Crystals that contain antimony: band gaps

For 13 crystals that contain antimony, the band gaps were calculated with HSE03. The calculations were done in the unnamed code. The table shows the results. The structures used here come from an earlier relaxation with r2SCAN. The mean atomic mass column was not calculated. It comes from the formula of each crystal.

```
crystal      structure  band gap (eV)  mean atomic mass (u)
Ti3Sb         P6_3/mmc           0.00                    66
AlGaSbN           P3m1           0.00                    58
Si3GeSn2Sb8         Pm           0.00                    98
YScSb           P4/nmm           0.00                    85
In5Sb2AsP2         R3m           0.00                    95
AlGa2In3Sb6         Cm           0.46                   103
InB3Sb2P2          R3m           0.51                    57
Al2Ga3InSb6         Cm           0.58                    92
Na4Mg4SbP3          Cm           0.67                    34
Na2Mg2SbP           Cm           0.85                    41
Na4Mg4Sb3P          Cm           0.94                    49
NaMgSb          P6_3mc           1.24                    56
AlGaSb4N6           Cm           1.70                    56
```

In most cases, a larger band gap goes with a lower mean atomic mass. The trend does not hold for AlGaSb4N6 and Na4Mg4SbP3. AlGaSb4N6 has a band gap of 1.70 eV, while Na4Mg4SbP3 has 0.67 eV. However, AlGaSb4N6 has a mean atomic mass of 56 u, which is higher than the 34 u of Na4Mg4SbP3. The mean band gap differs between two groups. It is 0.93 eV for the 4 crystals that contain sodium. It is 0.36 eV for the others.